Elastic constant C33 and volume per atom of crystals of space group P4/mmm that contain silicon

Listed here are the elastic constant C33 and volume per atom of 7 crystals of space group P4/mmm that contain silicon. All values were obtained from PBE calculations run in VASP.

```
crystal   C33 (GPa)  volume per atom (Å³)
VRuSi2       333.59                 12.82
HfSiN2       369.77                 11.21
ZrHfSi2      274.63                 19.41
CoRuSi2      408.40                 11.74
ZrRuSi2      245.16                 15.29
NiRuSi2      328.14                 12.02
BaMg4Si3     100.51                 23.02
```

Of all entries, BaMg4Si3 has the largest volume per atom, at 23.02 Å³, while HfSiN2 has the smallest volume per atom, at 11.21 Å³. Elastic constant C33 and volume per atom run roughly against each other: the crystals with a higher elastic constant C33 mostly have a smaller volume per atom. Exceptions exist, such as VRuSi2 compared with NiRuSi2. The elastic constant C33 of VRuSi2 (333.59 GPa) is higher than that of NiRuSi2 (328.14 GPa), but its volume per atom (12.82 Å³) is larger than 12.02 Å³. PBE usually gives volumes slightly larger than measured, and so densities slightly too low.